**Maximum atomic spin moment, band gap on the k-point mesh and formation energy across crystals that contain oxygen**

The table below collects the maximum atomic spin moment, band gap on the k-point mesh and formation energy for 12 crystals that contain oxygen, computed with PBE+U in VASP 6.6.1. A gap below 0.1 eV counts as zero. Mean atomic mass is different: there is no calculation behind it, just the chemical formula.

| crystal | structure | max. spin moment of an atom (μB) | gap on the k-point mesh (eV) | formation energy (eV/atom) | mean atomic mass (u) |
|---|---|---|---|---|---|
| CoHg4O5 | C2/m | 2.74 | 0.00 | -0.662 | 94.1 |
| Ba3Fe2O6 | I4/mmm | 4.13 | 1.64 | -2.484 | 56.3 |
| Fe4Bi2O9 | P2_1/c | 4.29 | 2.61 | -1.683 | 52.4 |
| MnAg2SiO5 | P4/nmm | 3.94 | 0.00 | -1.670 | 42.1 |
| Zn4InFeO7 | P6_3/mmc | 4.32 | 0.89 | -1.790 | 41.9 |
| BaVGe2O7 | Cmcm | 1.07 | 2.27 | -2.482 | 40.5 |
| BaNaVO4 | P3m1 | 0.00 | 3.73 | -2.740 | 39.3 |
| ScZn3CrO6 | R3m | 3.01 | 0.00 | -2.318 | 35.4 |
| BaFe2P2O8 | P-1 | 3.74 | 4.08 | -2.650 | 33.8 |
| RbLi2MnO3 | Pmmn | 3.73 | 1.09 | -1.831 | 28.9 |
| NaV2CrO7 | P2/c | 2.92 | 2.13 | -2.335 | 26.3 |
| NaNi2P2O8 | P2_1/c | 1.76 | 0.00 | -2.146 | 25.4 |

Broadly, crystals with a higher formation energy have a smaller band gap on the k-point mesh, though not every pair follows this. Take Fe4Bi2O9 and ScZn3CrO6, though. The formation energy of Fe4Bi2O9 is higher, -1.683 eV/atom to -2.318 eV/atom, but its band gap on the k-point mesh, at 2.61 eV, is larger than the 0.00 eV of ScZn3CrO6. Next, Zn4InFeO7 and NaNi2P2O8 give us one more exception. Even though Zn4InFeO7 has the higher formation energy (-1.790 eV/atom, compared with -2.146 eV/atom for NaNi2P2O8), the band gap on the k-point mesh of Zn4InFeO7 is larger, at 0.89 eV against 0.00 eV. In formation energy, Fe4Bi2O9 and MnAg2SiO5 are almost level, -1.683 eV/atom against -1.670 eV/atom. In band gap on the k-point mesh they are clearly apart, 2.61 eV against 0.00 eV. Averaging the band gap on the k-point mesh over the 4 crystals that contain barium gives 2.93 eV. Over the others it gives 0.84 eV.